Here are 13 sodium-doped crystals, each with its maximum gap near the Fermi level, change in volume per atom and substitution energy as calculated with PBEsol in VASP.

| crystal | crystal structure | defect | max. gap near the Fermi level (eV) | change in volume (%) | substitution energy (eV) |
|---|---|---|---|---|---|
| MgSnO3 | R-3 | Na-doped, cell of 40 atoms | 2.66 | 1.7 | 4.655 |
| Mg5ZnO6 | Cmmm | Na-doped, cell of 48 atoms | 3.05 | 0.5 | 3.921 |
| CaMgC2N4 | C2/m | Na-doped, cell of 32 atoms | 3.64 | −0.5 | 3.806 |
| Ca2ZnP2 | I4/mmm | Na-doped, cell of 25 atoms | 0.31 | −0.2 | 2.161 |
| ZnO | wurtzite | Na-doped, cell of 36 atoms | 0.89 | 1.0 | 1.419 |
| LiH | rock salt | Na-doped, cell of 54 atoms | 2.87 | 2.9 | 0.929 |
| K2SnCl6 | P2_1/c | Na-doped, cell of 36 atoms | 2.91 | −0.2 | 0.651 |
| K3TaO8 | I-42m | Na-doped, cell of 24 atoms | 3.00 | −3.2 | 0.598 |
| KBrO3 | R3m | Na-doped, cell of 35 atoms | 3.48 | −0.8 | 0.561 |
| LiIn2AgTe4 | I-4 | Na-doped, cell of 32 atoms | 0.74 | 2.0 | 0.439 |
| KNbO3 | R3m | Na-doped, cell of 35 atoms | 2.13 | −0.6 | 0.287 |
| LiBiCl6 | R-3 | Na-doped, cell of 32 atoms | 4.18 | 2.6 | −0.009 |
| LuAgO2 | R-3m | Na-doped, cell of 28 atoms | 2.26 | 0.4 | −1.816 |

Sorting by change in volume per atom leaves the maximum gap near the Fermi level scattered without a visible pattern. Averaged over the 3 crystals that contain zinc, the maximum gap near the Fermi level is 1.42 eV. For the others it is 2.79 eV. The defects are neutral. Their energies are for atoms exchanged with the pure elements.